Computed values of maximum atomic spin moment, substitution energy and distance to the site's neighbours across iron-doped crystals that contain sulfur

The following table contains 8 iron-doped crystals that contain sulfur. For each, the maximum atomic spin moment, substitution energy and distance to the site's neighbours were computed with PBE+D3(BJ) in VASP.

| crystal | crystal structure | defect | max. spin moment of an atom (μB) | substitution energy (eV) | mean distance to neighbours (Å) |
|---|---|---|---|---|---|
| Mo2SeS3 | R3m | Fe-doped, cell of 24 atoms | 1.8 | 2.83 | 2.3328 |
| WMo2S6 | Cm | Fe-doped, cell of 27 atoms | 1.1 | 3.06 | 2.2925 |
| TaWS4 | P-6m2 | Fe-doped, cell of 24 atoms | 1.4 | 2.59 | 2.3387 |
| MoS2 | P6_3/mmc | Fe-doped, cell of 24 atoms | 1.8 | 2.84 | 2.3234 |
| WMoSe2S2 | P-6m2 | Fe-doped, cell of 24 atoms | 1.8 | 2.83 | 2.3453 |
| WMoS4 | P-6m2 | Fe-doped, cell of 24 atoms | 1.8 | 2.85 | 2.3245 |
| W3MoS8 | Pmm2 | Fe-doped, cell of 24 atoms | 1.7 | 2.69 | 2.3315 |
| TaMoSe2S2 | P-6m2 | Fe-doped, cell of 24 atoms | 1.2 | 1.96 | 2.4311 |

Of the crystals in the table, Fe-doped TaMoSe2S2 has the largest distance to the site's neighbours at 2.4311 Å, and Fe-doped WMo2S6 the smallest at 2.2925 Å. As a rule, the crystals whose distance to the site's neighbours is larger are those whose substitution energy is lower. The tendency is not without exceptions. The tendency does not hold for Fe-doped WMoSe2S2 and Fe-doped W3MoS8: with 2.3453 Å the distance to the site's neighbours of Fe-doped WMoSe2S2 is larger than the 2.3315 Å of Fe-doped W3MoS8, while the substitution energy of Fe-doped WMoSe2S2, 2.83 eV, is higher than that of Fe-doped W3MoS8, 2.69 eV. The defects are neutral, and each energy is referenced to the pure elements as the source or sink of the exchanged atoms.